**Lattice parameter a and density of crystals with the zinc-blende structure**

The following values of the lattice parameter a and density refer to 7 crystals with the zinc-blende structure and were obtained from RPBE+D4 calculations performed with the unnamed plane-wave code. Unlike the other columns, the mean atomic mass is obtained from the formula alone and not from the calculations.

| crystal | mean atomic mass (u) | a (Å) | density (g/cm³) |
|---|---|---|---|
| ZnS | 48.7 | 5.3609 | 4.20 |
| HgTe | 164.1 | 6.5427 | 7.78 |
| HgSe | 139.8 | 6.1738 | 7.89 |
| GaP | 50.3 | 5.3976 | 4.25 |
| CdTe | 120.0 | 6.5175 | 5.76 |
| CuI | 95.2 | 5.9515 | 6.00 |
| BP | 20.9 | 4.4617 | 3.12 |

- Taken as a whole, the data suggest that a higher density is usually accompanied by a higher mean atomic mass.
- An exception is HgSe compared with HgTe: its density is higher, 7.89 g/cm³ against 7.78 g/cm³, yet its mean atomic mass, 139.8 u, is lower than the 164.1 u of HgTe.
- Dividing the mean atomic mass, in u, by the volume per atom, in Å³, and multiplying by 1.6605 gives the density in g/cm³.
- The highest density in the table belongs to HgSe (7.89 g/cm³), the lowest to BP (3.12 g/cm³).